### Calculated formation energy, density and shear modulus for crystals of four elements

Calculated formation energy, density and shear modulus for 10 crystals of four elements are tabulated here. Method: MACE-MPA-0+D3(BJ), program: MACE 0.3.16.

| crystal | structure | formation energy (eV/atom) | density (g/cm³) | shear modulus (GPa) |
|---|---|---|---|---|
| Lu2TaNbO8 | P2 | -3.4362 | 8.826 | 65 |
| LaScAl2O6 | P4/mmm | -3.3380 | 5.460 | 112 |
| ZrHfSn2O8 | Cmm2 | -2.7468 | 6.960 | 84 |
| SrCaSn2O6 | Fm-3m | -2.4081 | 5.705 | 88 |
| CaY4CdSe8 | F-43m | -1.7166 | 4.601 | 8 |
| NaGeNO | Pca2_1 | -1.2144 | 4.015 | 45 |
| BeCd2HgS4 | Pmm2 | -0.6253 | 5.331 | 20 |
| Al6SbAs2P3 | Cm | -0.4249 | 3.292 | 39 |
| NaSbP2Se6 | C2 | -0.3547 | 4.394 | 9 |
| GeSnSb4Te8 | Cm | -0.1553 | 6.508 | 16 |

Where the formation energy is higher, the shear modulus is lower in most cases. Not every pair follows this. For Al6SbAs2P3 the formation energy is -0.4249 eV/atom, for CaY4CdSe8 it is -1.7166 eV/atom, yet the shear modulus of Al6SbAs2P3, at 39 GPa, is higher than the 8 GPa of CaY4CdSe8. A further exception: SrCaSn2O6 has the higher formation energy (-2.4081 eV/atom against -3.4362 eV/atom), yet its shear modulus is higher than that of Lu2TaNbO8 (88 GPa against 65 GPa).